The table below lists the calculated longitudinal speed of sound and Poisson's ratio of 15 crystals that contain silicon, obtained with PET-OMat-S in UPET 0.3.1. The mean atomic mass in the table requires no calculation, since it follows from the formula.

```
crystal,longitudinal speed of sound (km/s),Poisson's ratio,mean atomic mass (u)
MoSi2C3 (P3m1),8.453,0.3009,31.4
WMoSi4 (P2_1/m),7.282,0.1942,65.4
SiO2 (R32),7.080,0.3128,20.0
Zn3SiGe2C3S3 (P31c),6.688,0.2329,41.8
Ti2Ni2SiGe (P2_1/m),6.462,0.2850,52.3
Ti2V2Si3Ge (Pmmm),6.332,0.3437,44.3
RhSi (P2_13),6.241,0.3274,65.5
Hf2SiPbO8 (Imm2),5.871,0.3220,60.0
ZrMoSiC (R3m),5.613,0.4145,56.8
NiPdSi2 (P2_1),5.135,0.4328,55.3
PtIrSi2 (Pm),5.042,0.3060,110.9
Hf3Co3SiGe2 (P-62m),5.033,0.2935,98.4
PdSi (CsCl type),4.908,0.4510,67.3
PdPt3Si4 (P-1),4.804,0.3315,100.5
CoPd3Pt2Si3 (Pm),4.502,0.3799,94.7
```

At one end of the range sits MoSi2C3, with a longitudinal speed of sound of 8.453 km/s. At the other end is CoPd3Pt2Si3, with 4.502 km/s. In this set the longitudinal speed of sound and the mean atomic mass pull in opposite directions: where the longitudinal speed of sound is higher, the mean atomic mass is mostly lower. Still, there are departures from the trend, such as WMoSi4 and Ti2V2Si3Ge. Here WMoSi4 has the higher longitudinal speed of sound, at 7.282 km/s against 6.332 km/s, while its mean atomic mass is higher, at 65.4 u against 44.3 u. RhSi and NiPdSi2 also go against the tendency. With 6.241 km/s, RhSi has the higher longitudinal speed of sound of the two (NiPdSi2: 5.135 km/s), but its mean atomic mass of 65.5 u is higher than the 55.3 u found for NiPdSi2. The longitudinal speed of sound of NiPdSi2, 5.135 km/s, is close to that of PtIrSi2, 5.042 km/s. Their mean atomic mass values, however, are clearly apart (55.3 u for NiPdSi2 and 110.9 u for PtIrSi2).